### The minimum direct gap, minimum optical phonon frequency, volume per atom and effective electron mass of crystals that contain zinc

The table below lists the minimum direct gap, minimum optical phonon frequency, volume per atom and effective electron mass of 8 crystals that contain zinc. All values were calculated with r2SCAN in the unnamed plane-wave code.

| crystal | minimum direct gap (eV) | min. optical phonon at Γ (cm⁻¹) | volume per atom (Å³) | electron mass (mₑ) |
|---|---|---|---|---|
| MgZnCd2Se4 (Amm2) | 1.6 | 37 | 26.6 | 0.131 |
| ZnCdHgSe3 (Imm2) | 0.5 | 24 | 26.9 | 0.058 |
| ZnAl2Se4 (I-4) | 2.9 | 85 | 24.2 | 0.215 |
| ZnIn2SnO6 (R3) | 2.0 | 113 | 12.1 | 0.204 |
| ZnPbTeSe (P3m1) | 1.4 | 22 | 32.8 | 0.416 |
| Mg2Zn2CdS5 (I-4m2) | 2.6 | 53 | 21.9 | 0.237 |
| HfZnGa2N4 (I-42m) | 3.1 | 162 | 12.4 | 0.358 |
| ZrZnO3 (R-3) | 4.5 | 124 | 11.7 | 1.979 |

The largest volume per atom in the table belongs to ZnPbTeSe (32.8 Å³), and the smallest to ZrZnO3 (11.7 Å³). The volume per atom mostly runs against the minimum optical phonon frequency, so that a higher minimum optical phonon frequency tends to come with a smaller volume per atom. Mg2Zn2CdS5 and ZnAl2Se4 are one counterexample. The minimum optical phonon frequency of ZnAl2Se4 (85 cm⁻¹) is higher than that of Mg2Zn2CdS5 (53 cm⁻¹), but the volume per atom of ZnAl2Se4 (24.2 Å³) is larger than that of Mg2Zn2CdS5 (21.9 Å³). Among the crystals, 4 contain selenium. Their mean volume per atom is 27.6 Å³, compared with 14.5 Å³ for the remaining ones. Whether each of these crystals can be made is not something these calculations show, and some exist only on paper.